Molybdenum-doped crystals that contain carbon and their substitution energy, density of states near the Fermi level and distance to the site's neighbours

The following table collects calculated values of the substitution energy, density of states near the Fermi level and distance to the site's neighbours for 18 molybdenum-doped crystals that contain carbon. Each value was obtained with PBEsol, as implemented in VASP 6.6.1.

| crystal | crystal structure | defect | substitution energy (eV) | DOS within 0.4 eV of the Fermi level (states/eV per atom) | mean distance to neighbours (Å) |
|---|---|---|---|---|---|
| Hf2CN | C2/m | Mo-doped, cell of 32 atoms | 2.88 | 0.22 | 2.288 |
| ZrHfCN | R3m | Mo-doped, cell of 28 atoms | 2.56 | 0.23 | 2.271 |
| Zr2Hf2C3N | R-3m | Mo-doped, cell of 32 atoms | 2.90 | 0.24 | 2.258 |
| Hf2TiC2N | I4mm | Mo-doped, cell of 30 atoms | 2.69 | 0.23 | 2.248 |
| HfTiCN | I-4m2 | Mo-doped, cell of 32 atoms | 2.22 | 0.28 | 2.245 |
| Hf2Ta3NbC6 | P2/m | Mo-doped, cell of 24 atoms | 1.61 | 0.32 | 2.242 |
| HfNb3C4 | R-3m | Mo-doped, cell of 32 atoms | 1.40 | 0.32 | 2.220 |
| TaNb2C3 | P-3m1 | Mo-doped, cell of 24 atoms | 1.45 | 0.34 | 2.217 |
| NbC | rock salt | Mo-doped, cell of 32 atoms | 1.36 | 0.37 | 2.211 |
| HfTi3C2N2 | P4/mmm | Mo-doped, cell of 32 atoms | 2.07 | 0.32 | 2.204 |
| TiNbC2 | R-3m | Mo-doped, cell of 28 atoms | 1.84 | 0.33 | 2.187 |
| Nb2PC | P6_3/mmc | Mo-doped, cell of 32 atoms | 1.26 | 0.36 | 2.170 |
| Ta4CN | P-3m1 | Mo-doped, cell of 24 atoms | 0.83 | 0.37 | 2.144 |
| Ta2C | CdI2 type | Mo-doped, cell of 27 atoms | 0.74 | 0.30 | 2.143 |
| TiWCS | P-6m2 | Mo-doped, cell of 32 atoms | −0.54 | 0.44 | 2.126 |
| TiCrC2 | R-3m | Mo-doped, cell of 28 atoms | −0.20 | 0.51 | 2.104 |
| TaSi3C4 | P3m1 | Mo-doped, cell of 32 atoms | 2.27 | 0.33 | 2.015 |
| Al2Fe6C | P4/mmm | Mo-doped, cell of 36 atoms | 1.03 | 0.89 | 2.013 |

Crystals with a higher density of states near the Fermi level tend to have a smaller distance to the site's neighbours. Mo-doped TaNb2C3 and Mo-doped Ta2C run against this tendency. Mo-doped TaNb2C3 has the higher density of states near the Fermi level (0.34 states/eV per atom against 0.30 states/eV per atom), yet its distance to the site's neighbours is larger (2.217 Å against 2.143 Å). Mo-doped NbC and Mo-doped TaSi3C4 likewise do not follow the tendency. With 0.37 states/eV per atom, Mo-doped NbC has a higher density of states near the Fermi level than Mo-doped TaSi3C4, which reaches 0.33 states/eV per atom. The distance to the site's neighbours of Mo-doped NbC is nonetheless larger, at 2.211 Å against 2.015 Å. Among the 8 entries that contain hafnium, the mean distance to the site's neighbours is 2.247 Å. Among the other entries, it is 2.133 Å. The defects are neutral. Their energies refer to atoms exchanged with the pure elements.